# Calculated density and volume per atom for crystals of three elements

This table collects calculated values for 11 crystals of three elements. The properties shown are density and volume per atom, and every value comes from MACE-MPA-0 calculations in MACE.

```
crystal                    density (g/cm³)  volume per atom (Å³)
Ni2BC (Pbcm)                          7.09                  8.21
MgTiO3 (Pnma)                         3.94                 10.14
CdTiO3 (cubic perovskite)             5.87                 11.78
Ni2CuIr (P4/mmm)                     12.84                 12.07
MgZn2O3 (R3)                          4.57                 12.31
Zn2NiCu (P4/mmm)                      8.37                 12.55
NiPtSi2 (Pmc2_1)                      9.39                 13.71
Nb6AlIn (Pm-3)                        7.93                 18.31
BaPtSi3 (I4mm)                        6.91                 20.03
Zr3HfSe8 (P1)                         6.42                 23.37
Ti3Se2O4 (C2)                         2.67                 25.24
```

The volume per atom spans a range from 8.21 Å³ for Ni2BC up to 25.24 Å³ for Ti3Se2O4. These are the smallest and largest values in the table. The density and the volume per atom show no clear connection in these results. Here is a simple rule worth remembering: density equals mean atomic mass over volume per atom. Taking the mass in u and the volume in Å³, a factor of 1.6605 converts the result to g/cm³. On average, the volume per atom is 11.64 Å³ for the 4 crystals that contain nickel and 17.31 Å³ for all the others.